The net spin moments per atom given here for 14 crystals of space group P4/mmm were obtained by calculation, using PBEsol as implemented in GPAW. Structural relaxation was done beforehand with PBE, and the values here were calculated on those structures. The mean atomic mass in the table is not a result of the calculations. It follows directly from the chemical formula.

\begin{tabular}{lrr}
\hline
crystal & net moment per atom (μB) & mean atomic mass (u) \\
\hline
ScTi2AlO6 & 0.20 & 26.4 \\
CaCoO2 & 0.50 & 32.8 \\
SrRuNO2 & 0.09 & 46.9 \\
Mn6Zn2CN & 0.96 & 48.6 \\
AlFeCo2 & 1.22 & 50.2 \\
CrGa2Fe & 0.00 & 61.8 \\
TiAl2Co4W & 0.46 & 65.2 \\
Mn2ZnPd & 0.00 & 70.4 \\
CoCu2Ag & 0.42 & 73.5 \\
Fe9CoPt2 & 2.25 & 79.3 \\
Fe3Ni2Pt & 1.64 & 80.0 \\
MnFePd2 & 1.89 & 80.9 \\
Mn2ZnAu & 0.00 & 93.1 \\
FePt & 0.00 & 125.5 \\
\hline
\end{tabular}

Comparing the net spin moment per atom with the mean atomic mass across the table, no clear pattern appears. The mean net spin moment per atom is 1.17 μB for the 6 crystals that contain iron and 0.33 μB for all the others. Not every crystal here is known to be makeable. Calculations like these cannot settle that, and some of the crystals exist only on paper.